Calculations with PBE in VASP 6.6.1 gave the densities of states near the Fermi level of the 10 crystals of space group Pmn2_1 listed here. Before these calculations, the structures had been relaxed with PBEsol. The mean atomic mass was not a result of the calculations. It followed directly from the formula.

<table>
<tr><th>crystal</th><th>mean atomic mass (u)</th><th>DOS within 0.2 eV of the Fermi level (states/eV per atom)</th></tr>
<tr><td>CrCS</td><td>32.0</td><td>0.64</td></tr>
<tr><td>CdGeB2C</td><td>43.7</td><td>0.19</td></tr>
<tr><td>ZrNiSi2</td><td>51.5</td><td>0.28</td></tr>
<tr><td>NiPdSi2</td><td>55.3</td><td>0.29</td></tr>
<tr><td>CuSbS2</td><td>62.4</td><td>0.10</td></tr>
<tr><td>FeSbTeC</td><td>79.3</td><td>0.64</td></tr>
<tr><td>ZrHfSi2</td><td>81.5</td><td>0.25</td></tr>
<tr><td>RuWP2</td><td>86.7</td><td>0.61</td></tr>
<tr><td>Pt2SiGe</td><td>122.7</td><td>0.23</td></tr>
<tr><td>HfPtGe2</td><td>129.7</td><td>0.36</td></tr>
</table>

The mean atomic mass showed no clear dependence on density of states near the Fermi level across the table. Averaged over the 3 crystals that contain carbon, the density of states near the Fermi level was 0.49 states/eV per atom. For the remaining crystals the mean was 0.30 states/eV per atom.